**Films that contain bismuth: calculated work function, band gap, surface energy and mean nearest-neighbour distance**

The work function, band gap, surface energy and mean nearest-neighbour distance shown here for 12 films that contain bismuth were not measured but calculated, with r2SCAN as implemented in VASP.

| crystal | crystal structure | film | work function (eV) | band gap (eV) | surface energy (J/m²) | mean nearest-neighbour distance (Å) |
|---|---|---|---|---|---|---|
| Ba2Bi(100) | I4/mmm | 5.2 Å | 2.033 | 0.0 | 0.33 | 3.521 |
| La2BiN(100) | P4/nmm | 7.2 Å | 2.869 | 0.0 | 0.95 | 2.586 |
| Ca4Bi2O(100) | I4/mmm | 7.1 Å | 3.498 | 0.0 | 0.99 | 2.708 |
| CaBi2(001) | Cmcm | 9.1 Å | 3.692 | 0.0 | 0.48 | 3.125 |
| LiBi(110) | P4/mmm | 9.4 Å | 3.729 | 0.0 | 0.42 | 3.015 |
| LaBi(001) | rock salt | 16.4 Å | 3.766 | 0.0 | 0.51 | 3.289 |
| LuBi(001) | rock salt | 15.3 Å | 3.975 | 0.0 | 0.55 | 3.059 |
| AgPtBi2(10-10) | P-3m1 | 11.5 Å | 4.144 | 0.0 | 0.62 | 2.804 |
| Ni3Sn2Bi2(001) | C2/m | 15.7 Å | 4.159 | 0.0 | 0.66 | 2.613 |
| InNi3Bi(11-20) | P-6m2 | 8.5 Å | 4.396 | 0.0 | 0.86 | 2.521 |
| CuAuSnBi(11-20) | P3m1 | 6.5 Å | 4.497 | 0.0 | 0.65 | 2.675 |
| Ni2BiAs(11-20) | P-6m2 | 5.7 Å | 4.559 | 0.0 | 0.91 | 2.414 |

On the whole, the surface energy decreased as the mean nearest-neighbour distance increased, so that crystals with a larger mean nearest-neighbour distance mostly had a lower surface energy. A comparison of Ca4Bi2O(100) and InNi3Bi(11-20) gave a contrary result: Ca4Bi2O(100) had a larger mean nearest-neighbour distance (2.708 Å, against 2.521 Å for InNi3Bi(11-20)), but its surface energy was higher (0.99 J/m², against 0.86 J/m²). LaBi(001) and LiBi(110) also departed from the tendency: the mean nearest-neighbour distance of LaBi(001) was larger (3.289 Å compared with 3.015 Å), but its surface energy (0.51 J/m²) was higher than the surface energy of LiBi(110) (0.42 J/m²). For La2BiN(100) and Ni3Sn2Bi2(001), the mean nearest-neighbour distance nearly coincided (2.586 Å against 2.613 Å), but the surface energy did not (0.95 J/m² against 0.66 J/m²). The mean nearest-neighbour distance was largest for Ba2Bi(100), at 3.521 Å, and smallest for Ni2BiAs(11-20), at 2.414 Å.